The following table contains 16 crystals of space group P6_3/mmc. For each, the density, volume per atom and formation energy were computed with PET-OMAD-S in UPET.

| crystal | density (g/cm³) | volume per atom (Å³) | formation energy (eV/atom) |
|---|---|---|---|
| NbN | 8.36 | 10.6 | −1.164 |
| LiCdSn | 6.06 | 21.8 | −0.219 |
| Li3Ag | 3.23 | 16.5 | −0.118 |
| Mg3Pt2 | 7.83 | 19.6 | −0.518 |
| MoP | 7.48 | 14.1 | −0.716 |
| AlSn2N | 6.36 | 18.2 | 0.323 |
| LiGaC | 4.00 | 12.3 | 0.236 |
| Rb3Sb | 3.32 | 47.4 | −0.366 |
| LaSiGe | 6.03 | 22.0 | −0.640 |
| AgSnB | 7.49 | 17.5 | 0.800 |
| YZnSn | 6.93 | 21.8 | −0.600 |
| CsMgCl3 | 3.17 | 27.6 | −2.028 |
| TaC | 12.40 | 12.9 | −0.468 |
| NaS | 2.11 | 21.7 | −0.846 |
| AlMo3C2 | 7.75 | 12.1 | −0.127 |
| Hf4AlC3 | 11.24 | 14.3 | −0.882 |

- The formation energy ranges from −2.028 eV/atom for CsMgCl3 to 0.800 eV/atom for AgSnB.
- For the crystals listed, the formation energy gives no reliable indication of the volume per atom.
- Among the crystals in the table, 4 contain tin. Their mean formation energy is 0.076 eV/atom, while that of the rest is −0.636 eV/atom.